Table 1 gives calculated values of formation energy and band gap for 13 crystals that contain tellurium. The calculations used r2SCAN and were run in VASP. Mean atomic masses are fixed by the composition. They do not depend on the calculations.

| crystal | structure | mean atomic mass (u) | formation energy (eV/atom) | band gap (eV) |
|---|---|---|---|---|
| Bi2Te3 | R-3m | 160 | 0.04 | 0.00 |
| Ge3Sn2Te4Se | Cm | 104 | −0.14 | 0.32 |
| AgInTe2 | P4/mmm | 119 | −0.23 | 0.00 |
| ZnSn2Pb3Te6 | P4mm | 141 | −0.34 | 0.00 |
| Al3Te4 | Fd-3m | 84 | −0.39 | 0.00 |
| ZnPb2Te2Se | I4mm | 136 | −0.41 | 0.00 |
| Cd5Hg3Te6SeS | P1 | 128 | −0.45 | 0.34 |
| AlCd2AgTe4 | P1 | 109 | −0.46 | 0.61 |
| BeTe | zinc blende | 68 | −0.47 | 2.37 |
| Li6SbPTe8 | Amm2 | 76 | −0.56 | 0.00 |
| Rb5AgTe3 | P-62m | 102 | −0.95 | 1.41 |
| CsTe2O6 | Fd-3m | 54 | −1.35 | 0.00 |
| LaY3Te4O4 | C2 | 82 | −2.53 | 0.00 |

Bi2Te3 shows the highest formation energy in the table, with 0.04 eV/atom. LaY3Te4O4 lies at the other end, with −2.53 eV/atom. In most cases, a higher formation energy goes with a higher mean atomic mass. Ge3Sn2Te4Se runs against this tendency when compared with ZnPb2Te2Se. Its formation energy is higher, with −0.14 eV/atom as opposed to −0.41 eV/atom. Its mean atomic mass, however, is lower, with 104 u as opposed to 136 u. Another exception involves Al3Te4 and AlCd2AgTe4. Here Al3Te4 has a higher formation energy, −0.39 eV/atom versus −0.46 eV/atom. Its mean atomic mass of 84 u is still lower than the 109 u of AlCd2AgTe4.